Table of transverse speed of sound and formation energy for crystals of space group P-3m1

We use UPET 0.3.1 to calculate, with PET-MAD-S 1.6, the transverse speed of sound and formation energy of 8 crystals of space group P-3m1. The table collects the results.

```
crystal     transverse speed of sound (km/s)  formation energy (eV/atom)
InAuPd2                                  1.6                     -0.2599
CaLa3Sn2                                 1.8                     -0.7145
LaY2Cd3                                  1.8                     -0.3907
Ba2Ag2BiSb                               1.9                     -0.8760
Nb2Mo                                    2.1                     -0.0404
Sc2AlRu3                                 2.9                     -0.6041
Ru2SiGe                                  3.5                     -0.4359
NbMo3N4                                  4.5                     -0.6728
```

We see no clear link between the formation energy and the transverse speed of sound here. Nb2Mo has the highest formation energy in the table, -0.0404 eV/atom, and Ba2Ag2BiSb has the lowest formation energy, -0.8760 eV/atom.